**Sheets that contain zirconium: band gap, energy above the bulk, mean nearest-neighbour distance and layer spacing**

Calculated band gap, energy above the bulk, mean nearest-neighbour distance and layer spacing of 8 sheets that contain zirconium. Method r2SCAN+rVV10, program VASP.

```
crystal,form,band gap (eV),energy above the bulk (J/m²),mean nearest-neighbour distance (Å),layer spacing (Å)
ZrIN,2 layers,1.0,0.3,2.46,10.56
ZrSiTe,2 layers,0.0,0.4,2.78,9.94
ZrNCl,2 layers,2.1,0.2,2.34,9.22
ZrI2,2 layers,0.4,0.2,2.94,7.55
ZrHfTe2S2,2 layers,0.0,0.3,2.65,6.52
Zr2HfSnSe8,2 layers,0.4,0.3,2.67,6.28
ZrSnSe4,4 layers,0.0,0.3,2.69,6.24
ZrS2,2 layers,1.5,0.3,2.57,5.89
```

On the whole, the larger the band gap, the smaller the mean nearest-neighbour distance. An exception is ZrI2: its band gap is larger than that of ZrHfTe2S2 (0.4 eV against 0.0 eV), yet its mean nearest-neighbour distance is larger (2.94 Å against 2.65 Å).